Collected here are the effective hole mass, effective electron mass and band gap of 6 crystals that contain hafnium, as obtained from SCAN calculations in VASP 6.6.1. Structural relaxation had already been done with r2SCAN, and the calculations use those structures. Derived from the formula alone, the mean atomic mass is not a calculated result.

<table>
<tr><th>crystal</th><th>hole mass (mₑ)</th><th>electron mass (mₑ)</th><th>band gap (eV)</th><th>mean atomic mass (u)</th></tr>
<tr><td>HfSn3O8 (Cmmm)</td><td>0.99</td><td>0.22</td><td>1.49</td><td>55</td></tr>
<tr><td>HfSnS4 (Imma)</td><td>0.74</td><td>0.24</td><td>0.71</td><td>71</td></tr>
<tr><td>HfSiSn2O8 (C2/m)</td><td>1.69</td><td>0.31</td><td>3.07</td><td>48</td></tr>
<tr><td>HfGeO4 (P2_1/c)</td><td>1.84</td><td>0.44</td><td>3.18</td><td>53</td></tr>
<tr><td>HfSi5C6 (P3m1)</td><td>0.74</td><td>0.99</td><td>1.32</td><td>33</td></tr>
<tr><td>LuHf2TaO8 (I-4)</td><td>1.94</td><td>1.86</td><td>4.23</td><td>70</td></tr>
</table>

The band gap spans from 0.71 eV for HfSnS4 up to 4.23 eV for LuHf2TaO8. On the whole, a larger effective hole mass goes with a larger band gap in this table.